### Calculated density and mean nearest-neighbour distance for crystals of four elements

The rows hold 16 crystals of four elements. Their density and mean nearest-neighbour distance are calculated values, obtained with SG4 in VASP. Mean atomic masses follow from the formulas. They are not results of the calculations.

```
crystal,structure,density (g/cm³),mean atomic mass (u),mean nearest-neighbour distance (Å)
InCdBiTe,R3m,6.479,140.95,2.858
CoCuAgSn,Pmmm,9.997,87.26,2.636
CdCu2SnTe4,I-42m,6.133,108.58,2.615
BaAlGeF,P4/nmm,4.970,63.98,2.611
CdPbAsP,P-4,6.347,106.38,2.593
CdPbAsP,I2_12_12_1,6.347,106.38,2.589
CdHgSeS,Pmm2,6.557,106.01,2.567
Al3NiCuRu,Amm2,6.474,50.71,2.458
Cu2ZnSnSe4,I-4,5.750,78.38,2.419
Y3BiSe2O4,Amm2,6.696,69.76,2.416
CdCu2GeSe4,I-4,5.742,78.50,2.416
Cd2GeSnP4,Fmm2,4.781,67.51,2.414
In4Cu4Se7S,Imm2,5.704,81.15,2.409
Al3CoNiCu,Amm2,5.887,43.69,2.401
CuAgSi4As6,Cm,4.807,61.11,2.352
Ba2Al3GaO8,P3,4.372,39.52,1.912
```

The mean nearest-neighbour distance of InCdBiTe is the largest here, at 2.858 Å. That of Ba2Al3GaO8 is the smallest, at 1.912 Å. Mean atomic mass and mean nearest-neighbour distance go together, as a rule. A higher mean atomic mass mostly comes with a larger mean nearest-neighbour distance. Exceptions exist. Take In4Cu4Se7S: its mean atomic mass, 81.15 u, is higher than that of BaAlGeF, 63.98 u. Yet its mean nearest-neighbour distance, 2.409 Å, is smaller than that of BaAlGeF, 2.611 Å. Cd2GeSnP4 and Al3NiCuRu likewise go against the tendency. With 67.51 u, Cd2GeSnP4 has the higher mean atomic mass of the two. Al3NiCuRu has 50.71 u. Yet the mean nearest-neighbour distance of Cd2GeSnP4, 2.414 Å, is smaller than that of Al3NiCuRu, 2.458 Å. Some of these crystals exist only on paper. Calculations of this kind do not show which ones can be made.